Using Quantum ESPRESSO with PBEsol, we computed the density of states near the Fermi level and formation energy of 11 crystals that contain niobium, and the table reports the results. The mean atomic mass in the table is not a result of the calculations but follows directly from the formula.

```
crystal     structure  DOS within 0.2 eV of the Fermi level (states/eV per atom)  formation energy (eV/atom)  mean atomic mass (u)
Nb2W           I4/mmm                                                        0.9                      -0.039                 123.2
NbP         rock salt                                                        0.7                      -0.698                  61.9
HfTiNb2Si4        R3m                                                        0.6                      -0.404                  65.6
TaNb2N3          Immm                                                        0.4                      -1.179                  68.1
Ta3Nb2C5          R3m                                                        0.4                      -0.083                  78.9
ZrTaNb2N4        R-3m                                                        0.4                      -1.378                  64.3
Zr3Nb2N5         R-3m                                                        0.4                      -1.662                  53.0
ScNbGa2Sb2       Amm2                                                        0.4                      -0.369                  86.8
ZrNbN2           R-3m                                                        0.4                      -1.602                  53.0
KNb2BiO6        I-42m                                                        0.3                      -2.196                  53.0
Hf3NbN4          Pmmm                                                        0.3                      -1.776                  85.6
```

A higher formation energy is mostly accompanied by a higher density of states near the Fermi level in this set, though not in every case. Compared with NbP, Ta3Nb2C5 has a higher formation energy (-0.083 eV/atom versus -0.698 eV/atom) but a density of states near the Fermi level that is lower (0.4 states/eV per atom versus 0.7 states/eV per atom), contrary to the general tendency.